Using VASP at the PBEsol level, the volume per atom and Drude plasma energy were obtained for 8 crystals of space group P4/mmm. They are listed below.

| crystal | volume per atom (Å³) | Drude plasma energy (eV) |
|---|---|---|
| HfTaMo2 | 16.965 | 7.723 |
| In2CuRh | 16.329 | 5.617 |
| Ga2PtRh | 14.096 | 5.872 |
| TaAl2Ru3 | 14.033 | 4.900 |
| TaAl3Ni2 | 13.222 | 4.775 |
| Al2CuRu | 13.069 | 5.590 |
| SrCuO2 | 13.015 | 4.102 |
| Al3NiRh2 | 12.702 | 4.984 |

- At 7.723 eV, the Drude plasma energy of HfTaMo2 is the highest in the table. That of SrCuO2, 4.102 eV, is the lowest.
- The volume per atom and the Drude plasma energy tend to rise together.
- Compare TaAl2Ru3 with Al2CuRu: the volume per atom is 14.033 Å³ and 13.069 Å³ respectively, so TaAl2Ru3 has the larger volume per atom, yet its Drude plasma energy is lower (4.900 eV against 5.590 eV).
- Al2CuRu (13.069 Å³) and SrCuO2 (13.015 Å³) are close in volume per atom. Their Drude plasma energies, 5.590 eV and 4.102 eV, are not.